Unnamed-code calculations with r2SCAN gave the effective electron mass, lattice parameter c and formation energy of the 10 crystals of space group P31m that contain arsenic set out in the table. Mean atomic masses are worked out from the formulae alone and are not part of the computed results.

| crystal | electron mass (mₑ) | mean atomic mass (u) | c (Å) | formation energy (eV/atom) |
|---|---|---|---|---|
| Ga6AsN5 | 0.1 | 46.94 | 5.40 | -0.461 |
| AlGa2In3As3P3 | 0.1 | 69.05 | 6.76 | -0.402 |
| Sc2AlGa3As6 | 0.1 | 64.63 | 6.77 | -0.632 |
| Al3In3SbAs3P2 | 0.1 | 69.49 | 6.86 | -0.446 |
| Cs3As5O9 | 0.6 | 53.96 | 6.04 | -1.546 |
| Sc6AsN5 | 1.0 | 34.56 | 5.41 | -1.789 |
| Al6Sb3AsP2 | 0.2 | 55.34 | 6.82 | -0.409 |
| K3As5O9 | 0.7 | 37.41 | 5.58 | -1.519 |
| Rb3As5O9 | 0.6 | 45.59 | 5.75 | -1.529 |
| ScAl2Ga3As6 | 0.1 | 63.14 | 6.64 | -0.582 |

Taken across the table, the crystals with the higher formation energy mostly show the smaller effective electron mass. Al6Sb3AsP2 goes against this: its formation energy is higher than that of Sc2AlGa3As6 (-0.409 eV/atom against -0.632 eV/atom), yet its effective electron mass is larger (0.2 mₑ against 0.1 mₑ).